The table below lists Fermi velocity and density of states near the Fermi level for 7 crystals with the wurtzite structure, calculated with PBE in CP2K. Structural relaxation was done beforehand with PBEsol. The mean atomic masses were worked out from the formulas alone.

\begin{tabular}{lrrr}
\hline
crystal & mean Fermi velocity (×10⁵ m/s) & DOS within 0.2 eV of the Fermi level (states/eV per atom) & mean atomic mass (u) \\
\hline
ScTe & 1.56 & 1.7 & 86 \\
MnN & 2.83 & 0.8 & 34 \\
WN & 4.02 & 0.7 & 99 \\
WP & 4.47 & 0.7 & 107 \\
VN & 2.29 & 0.5 & 32 \\
NbN & 3.35 & 0.3 & 53 \\
WC & 3.40 & 0.2 & 98 \\
\hline
\end{tabular}

- Crystals with a higher mean atomic mass tend to have a higher Fermi velocity as well, though not in every case.
- The tendency does not hold for ScTe and MnN. Although ScTe has the higher mean atomic mass, 86 u compared with 34 u, its Fermi velocity of 1.56 ×10⁵ m/s is lower than the 2.83 ×10⁵ m/s of MnN.
- The 3 crystals that contain tungsten have a mean Fermi velocity of 3.96 ×10⁵ m/s, the others one of 2.51 ×10⁵ m/s.
- WP has the highest Fermi velocity here, at 4.47 ×10⁵ m/s, and ScTe the lowest, at 1.56 ×10⁵ m/s.